We start from a table of 9 crystals of 5 elements. The columns give the band gap and maximum atomic spin moment, which were obtained from rVV10 calculations run in VASP 6.6.1. The mean atomic mass needs no calculation of the electronic structure. The formula is enough to give it.

```
crystal        structure  mean atomic mass (u)  band gap (eV)  max. spin moment of an atom (μB)
Mn2Ge2TeSe2S          Pm                  71.6            0.0                               4.3
MnCrAl2Cl4O4        Fmm2                  30.6            0.2                               3.7
BaCaInRuO6         F-43m                  48.9            0.5                               2.0
BaCaGaRuO6         F-43m                  44.4            0.2                               1.9
BaCaAlRuO6         F-43m                  40.1            0.0                               1.8
BaCaRuBO6          F-43m                  38.5            0.0                               1.4
CuH12C4N20F2        P4nc                  11.3            0.9                               0.6
CuH12C4N20Cl2       P4nc                  12.2            0.7                               0.6
CuH12C4I2N20        P4nc                  16.9            0.3                               0.6
```

Now follow one element down its group in the periodic table: BaCaAlRuO6 1.8 μB, BaCaGaRuO6 1.9 μB, BaCaInRuO6 2.0 μB. The maximum atomic spin moment rises at each step. Now compare mean atomic mass with maximum atomic spin moment. On the whole, the crystals with a higher mean atomic mass are also the ones whose maximum atomic spin moment is larger.

An exception appears with BaCaGaRuO6 and MnCrAl2Cl4O4. Although BaCaGaRuO6 has the higher mean atomic mass (44.4 u against 30.6 u), its maximum atomic spin moment of 1.9 μB is smaller than the 3.7 μB of MnCrAl2Cl4O4. The 3 crystals that contain copper have a mean maximum atomic spin moment of 0.6 μB. For the others, the mean is 2.5 μB.